### Crystals of four elements: Fermi velocity and volume per atom

The Fermi velocity and volume per atom of 9 crystals of four elements were computed at the rev-vdW-DF2 level with CP2K 2026.2. The table below collects the results.

| crystal | structure | mean Fermi velocity (×10⁵ m/s) | volume per atom (Å³) |
|---|---|---|---|
| ZrTiCN | R3m | 6.52 | 11.13 |
| TaNbCN | Cm | 3.52 | 11.18 |
| ZrNbCN | R3m | 6.62 | 11.67 |
| ZrMoCN | P3m1 | 3.10 | 11.68 |
| ZrWBC | R3m | 4.63 | 11.91 |
| TaNbAsP | Imm2 | 3.28 | 16.80 |
| GaInSbN | Pmm2 | 7.05 | 21.88 |
| CuAuSnBi | P3m1 | 7.89 | 23.25 |
| CdGeAsP | R3m | 3.84 | 25.60 |

CuAuSnBi had the highest Fermi velocity in the table (7.89 ×10⁵ m/s), and ZrMoCN had the lowest Fermi velocity (3.10 ×10⁵ m/s). Comparing Fermi velocity with volume per atom for these crystals gave no clear tendency in either direction.